Net spin moments per atom of crystals of three elements

Listed below are the net spin moments per atom of 9 crystals of three elements, as calculated with LDA in Quantum ESPRESSO. All structures were first relaxed with PBEsol, and these relaxed structures were used here. The column for mean atomic mass comes straight from the formula of each crystal, not from the calculations.

| crystal | net moment per atom (μB) | mean atomic mass (u) |
|---|---|---|
| FeCoPt2 (P4/mmm) | 1.4 | 126.23 |
| CoNi2Pt (R-3m) | 0.8 | 92.85 |
| Mn5CdTe (P4/mmm) | 0.0 | 73.53 |
| Co6RhRu (Pmm2) | 1.1 | 69.70 |
| Co2Ni2Pd (R-3m) | 1.0 | 68.33 |
| Fe2CoNi (P4/mmm) | 1.8 | 57.33 |
| MnFeNi2 (Pmmm) | 1.2 | 57.04 |
| Al2CoCu (P4/mmm) | 0.0 | 44.11 |
| NaMnCl3 (R-3) | 1.0 | 36.86 |

Averaged over the 3 crystals that contain iron, the net spin moment per atom is 1.5 μB, against 0.7 μB for the rest. Between net spin moment per atom and mean atomic mass there is no evident trend across the listed crystals.